Mean nearest-neighbour distance and surface energy of films with (10-10) faces

For 11 films with (10-10) faces, PET-OMat-S calculations in UPET yield the mean nearest-neighbour distance and surface energy shown in the table.

| crystal | crystal structure | film | mean nearest-neighbour distance (Å) | surface energy (J/m²) |
|---|---|---|---|---|
| Zr2BC(10-10) | R-3m | 3.9 Å | 2.25 | 2.521 |
| WN(10-10) | wurtzite | 10.0 Å | 2.00 | 0.905 |
| TiTaC2(10-10) | R-3m | 5.4 Å | 2.02 | 3.504 |
| ZrTiN2(10-10) | R-3m | 5.3 Å | 2.01 | 2.431 |
| InAs(10-10) | wurtzite | 11.1 Å | 2.65 | 0.392 |
| CrAgO2(10-10) | R-3m | 5.2 Å | 1.94 | 1.653 |
| VMoN2(10-10) | P6_3/mmc | 9.7 Å | 2.06 | 2.244 |
| ZrTi2(10-10) | P6/mmm | 8.1 Å | 2.75 | 1.955 |
| Cu2Ag(10-10) | P-3m1 | 7.0 Å | 2.54 | 1.107 |
| LuF3(10-10) | P-3m1 | 6.6 Å | 2.15 | 0.309 |
| ZrS(10-10) | NiAs type | 11.6 Å | 2.59 | 1.003 |

The table shows no clear relation between the mean nearest-neighbour distance and the surface energy. WN(10-10) and TiTaC2(10-10) agree closely in mean nearest-neighbour distance at 2.00 Å and 2.02 Å, but their surface energies of 0.905 J/m² and 3.504 J/m² are clearly apart.